The table lists 10 films that contain lutetium with their surface energy, density of states near the Fermi level and work function. All values were calculated with PBEsol in GPAW.

| crystal | crystal structure | film | surface energy (J/m²) | DOS within 0.2 eV of the Fermi level (states/eV per atom) | work function (eV) |
|---|---|---|---|---|---|
| LuOs2Si2(100) | I4/mmm | 6.2 Å | 2.66 | 0.77 | 4.58 |
| LuNi4As2(001) | P4_2/mnm | 5.6 Å | 1.85 | 0.98 | 4.36 |
| LuYInNi2(010) | Amm2 | 5.7 Å | 1.55 | 0.80 | 3.72 |
| LuC2(100) | I4/mmm | 8.8 Å | 1.46 | 0.30 | 3.48 |
| LuInCu2(110) | Heusler | 6.8 Å | 1.44 | 0.59 | 3.98 |
| LuAl3(0001) | P6_3/mmc | 9.2 Å | 1.38 | 0.64 | 4.08 |
| LuH2(110) | fluorite | 3.5 Å | 1.32 | 0.28 | 2.61 |
| LuS(110) | rock salt | 9.4 Å | 1.23 | 0.69 | 3.27 |
| LuScPCl(11-20) | R3m | 5.7 Å | 1.14 | 0.66 | 3.11 |
| LuMg(11-20) | WC type | 6.5 Å | 0.99 | 1.65 | 3.23 |

The highest surface energy belongs to LuOs2Si2(100), with 2.66 J/m². The lowest surface energy belongs to LuMg(11-20), with 0.99 J/m². Compare the surface energy with the work function. In most cases the crystal whose surface energy is higher also has the larger work function. LuYInNi2(010) is an exception. Its surface energy is higher than that of LuAl3(0001) (1.55 J/m² against 1.38 J/m²). Yet its work function is smaller: 3.72 eV against 4.08 eV.